For each of 12 crystals that contain tin, the table gives the formation energy and Fermi velocity as calculated with PW91 in VASP 6.6.1.

| crystal | structure | formation energy (eV/atom) | mean Fermi velocity (×10⁵ m/s) |
|---|---|---|---|
| VSnPbC | P3m1 | 0.75 | 2.4 |
| TaSnPbC | P3m1 | 0.70 | 4.5 |
| Si2Sn | P6/mmm | 0.45 | 10.0 |
| SiSnPbC | P3m1 | 0.62 | 7.8 |
| CaLiSn2 | F-43m | -0.29 | 5.6 |
| Ti3Sn | Fm-3m | -0.18 | 1.8 |
| TiSnPbC | P3m1 | 0.49 | 2.6 |
| InAg2Sn | Cmmm | 0.04 | 11.0 |
| AuSn2 | fluorite | -0.11 | 9.2 |
| Si2Sn | I4/mmm | 0.42 | 11.7 |
| Zr3Sn | Fm-3m | -0.21 | 2.2 |
| IrSn2 | fluorite | -0.28 | 7.2 |

No clear pattern links the Fermi velocity to the formation energy in these data. Of the crystals listed, 3 contain silicon. Their mean Fermi velocity is 9.8 ×10⁵ m/s, compared with 5.2 ×10⁵ m/s for the others. The Fermi velocity ranges from 1.8 ×10⁵ m/s for Ti3Sn to 11.7 ×10⁵ m/s for Si2Sn (I4/mmm).